The following table gives minimum direct gap and extinction coefficient at 589 nm for 9 crystals that contain antimony. These are calculated values, obtained with VASP 6.6.1 at the r2SCAN level.

```
crystal      structure  minimum direct gap (eV)  extinction coefficient at 589 nm
ScAg2SbS4         P2/m                      1.3                             1.830
CuSiSbS            R3m                      1.2                             0.782
CaMg2SbN        P4/mmm                      0.5                             0.686
AlGaSbAs          Pmm2                      0.7                             0.627
BaSrSb2O6           Cm                      2.0                             0.523
Al3B3SbP2N3       P31m                      0.9                             0.078
TlSbF8            Amm2                      2.2                             0.003
Ba2BiSbO6          R-3                      3.3                             0.000
BaHfSb2O8        P-3m1                      3.1                             0.000
```

A higher extinction coefficient at 589 nm tends to go with a smaller minimum direct gap, although not in every case. ScAg2SbS4 and AlGaSbAs are an exception: the extinction coefficient at 589 nm of ScAg2SbS4 is higher (1.830 against 0.627), but its minimum direct gap of 1.3 eV is larger than that of AlGaSbAs (0.7 eV).